The table below lists the maximum shift of a host atom and density of states near the Fermi level of 14 point defects in crystals that contain iron, all calculated with PBEsol in VASP 6.6.1.

| crystal | crystal structure | defect | max. shift of a host atom (Å) | DOS within 0.4 eV of the Fermi level (states/eV per atom) |
|---|---|---|---|---|
| Fe3Ni | Cu3Au type | B interstitial, cell of 33 atoms | 0.18 | 1.4 |
| FeCo6Pt | P4/mmm | Fe vacancy, cell of 31 atoms | 0.05 | 1.2 |
| Zr2Fe | I4/mcm | Fe interstitial, cell of 25 atoms | 0.28 | 1.0 |
| ZrFe2 | cubic Laves | Fe-on-Zr antisite, cell of 24 atoms | 0.13 | 1.0 |
| FePt3 | Cu3Au type | Fe vacancy, cell of 31 atoms | 0.01 | 1.0 |
| Hf6Ga2Fe | P-62m | Ga-on-Hf antisite (13-fold site), cell of 27 atoms | 0.06 | 0.9 |
| FeNi3 | Cu3Au type | Fe-on-Ni antisite, cell of 32 atoms | 0.01 | 0.9 |
| MnFeNi3Pd3 | P-4m2 | Mn vacancy, cell of 31 atoms | 0.08 | 0.8 |
| Mn2FeSe2S | P3m1 | Mn-on-S antisite, cell of 24 atoms | 0.51 | 0.8 |
| FeRu2Sn | Heusler | Sn-on-Ru antisite, cell of 32 atoms | 0.14 | 0.7 |
| Al3FeCo2Ni2 | I4mm | Co-on-Al antisite (site 1 of 3), cell of 32 atoms | 0.08 | 0.7 |
| GaFe2Co3 | P4/mmm | Co vacancy (next to 6 Co and 8 Fe), cell of 23 atoms | 0.07 | 0.6 |
| BaAl9Fe2 | P6/mmm | Ba interstitial, cell of 25 atoms | 1.29 | 0.4 |
| Li2FeNiO4 | I-4m2 | Ni vacancy, cell of 31 atoms | 0.13 | 0.4 |

The maximum shift of a host atom does not follow the density of states near the Fermi level in any obvious way across this set of crystals.